Below are the lattice parameter a and density of 6 crystals of space group I4mm that contain silicon. All values come from LDA calculations run in VASP.

```
crystal    a (Å)  density (g/cm³)
WSiGe       3.24             11.3
LaRhSi3     4.22              6.2
MoSiGe      3.23              7.9
LaRuSi3     4.21              6.1
LaIrSi3     4.24              7.8
Nb2VSi5Ge   3.22              5.9
```

Here, density seems unrelated to lattice parameter a.